# Calculated reflectance at 589 nm, extinction coefficient at 589 nm, elastic constant C11 and refractive index at 193 nm: crystals that contain oxygen

In VASP, we ran PBEsol calculations on 7 crystals that contain oxygen. The table holds the resulting reflectance at 589 nm, extinction coefficient at 589 nm, elastic constant C11 and refractive index at 193 nm.

| crystal | reflectance at 589 nm (%) | extinction coefficient at 589 nm | C11 (GPa) | refractive index at 193 nm |
|---|---|---|---|---|
| MoPbO3 (cubic perovskite) | 59.92 | 2.4 | 353 | 2.693 |
| AlCuO2 (P6_3/mmc) | 21.93 | 0.0 | 301 | 1.536 |
| In2O3 (R-3c) | 17.34 | 0.3 | 281 | 2.002 |
| Mg4ZnSnO6 (P-3m1) | 11.83 | 0.4 | 260 | 2.347 |
| LaScAl2O6 (P-3m1) | 13.33 | 0.0 | 229 | 2.518 |
| ZnCuO2 (P3m1) | 9.34 | 0.7 | 194 | 1.795 |
| Zn2GeO4 (I-42d) | 14.33 | 0.2 | 140 | 2.062 |

On the whole, the elastic constant C11 rises with the reflectance at 589 nm: where the reflectance at 589 nm is higher, the elastic constant C11 is mostly higher too. Zn2GeO4 and Mg4ZnSnO6 go against this tendency. The reflectance at 589 nm is 14.33 % for Zn2GeO4 and 11.83 % for Mg4ZnSnO6, so it is higher for Zn2GeO4, but the elastic constant C11 of Zn2GeO4 is lower: 140 GPa compared with 260 GPa. The highest elastic constant C11 in the table belongs to MoPbO3 and the lowest elastic constant C11 to Zn2GeO4. If you split the table into the 3 crystals that contain zinc and the rest, the mean elastic constant C11 is 198 GPa for the first group and 291 GPa for the second.